Crystals that contain selenium and their band gaps

In this section we compare 15 crystals that contain selenium. With G0W0@HSE06 in VASP 6.6.1, we calculate their band gaps, which the table lists. The calculations use crystal structures that we relax beforehand with HSE06. The formula of each crystal fixes its mean atomic mass, so this column is not a result of the calculations.

```
crystal        structure  band gap (eV)  mean atomic mass (u)
AlAuSe2            I-42d          1.397                 95.47
AlCuSe2            I-42d          2.414                 62.12
Y4Cu4Se3SO4         I4mm          2.445                 58.92
Y4Cu4SeS3O4         I4mm          2.553                 53.06
In2Ag2TeSe3           C2          0.988                101.24
GeSe2           P4_12_12          2.522                 76.86
Al2CuAuSe4           I-4          1.901                 78.80
Y2Cu2SeSO2          Imma          2.486                 55.99
GeSe2              I-42d          3.298                 76.86
SnSe2              I-42d          2.839                 92.22
YCuSeO            P4/nmm          2.394                 61.86
CdSe         zinc blende          1.838                 95.69
Ga2Ag2TeSe3           C2          1.524                 89.96
Ge4Te3Se              Cm          0.533                 94.04
InAgSe2            I-42d          0.988                 95.16
```

GeSe2 (I-42d) has the largest band gap in the table (3.298 eV), and Ge4Te3Se has the smallest band gap (0.533 eV). Crystals with a higher mean atomic mass tend to have a smaller band gap. The trend breaks for SnSe2 and YCuSeO. Although the mean atomic mass of SnSe2 is higher (92.22 u, compared with 61.86 u for YCuSeO), the band gap of SnSe2 is larger (2.839 eV, compared with 2.394 eV). We find a further exception in GeSe2 (I-42d) and Y2Cu2SeSO2. Although GeSe2 (I-42d) has the higher mean atomic mass (76.86 u for GeSe2 (I-42d), 55.99 u for Y2Cu2SeSO2), its band gap of 3.298 eV is larger than the 2.486 eV of Y2Cu2SeSO2. The mean atomic mass is almost the same for SnSe2 (92.22 u) and Ge4Te3Se (94.04 u). Their band gaps, 2.839 eV and 0.533 eV, are clearly different. These calculations cannot tell whether every crystal here can actually be made. Some exist only on paper.